The table below gives the surface energy, mean nearest-neighbour distance, work function and density of states near the Fermi level of 11 films that contain iron, all calculated with PBEsol in GPAW.

```
crystal          crystal structure    film  surface energy (J/m²)  mean nearest-neighbour distance (Å)  work function (eV)  DOS within 0.2 eV of the Fermi level (states/eV per atom)
Fe2B(101)                   I4/mcm   4.8 Å                    3.1                                2.049                 4.5                                                       0.82
LaFeGe3(100)                  I4mm   4.3 Å                    1.2                                2.554                 4.1                                                       0.79
AlFeCoNi(110)                 P4mm   4.1 Å                    2.0                                2.352                 4.8                                                       0.66
FePdSi4(11-20)                R-3m   3.8 Å                    1.6                                2.314                 4.8                                                       0.52
Fe2SiGe(010)                Pmn2_1  11.0 Å                    2.2                                2.348                 4.8                                                       0.71
AlFeCo2(110)               Heusler   8.0 Å                    2.6                                2.388                 4.9                                                       0.71
LiTiFePt(110)                F-43m   8.3 Å                    1.8                                2.492                 3.7                                                       0.91
CrFeTeSe(11-20)               P3m1   3.9 Å                    0.5                                2.426                 4.4                                                       1.14
Ti2FeS4(001)                  C2/m   5.1 Å                    1.6                                2.243                 5.1                                                       0.70
NbFe2(10-10)              P6_3/mmc   4.1 Å                    3.2                                2.436                 4.4                                                       1.46
FeNiF4(010)                   Cmmm  13.4 Å                    0.4                                2.009                 5.4                                                       0.78
```

The surface energy ranges from 0.4 J/m² for FeNiF4(010) to 3.2 J/m² for NbFe2(10-10). The surface energy does not follow the work function in any clear way in this set.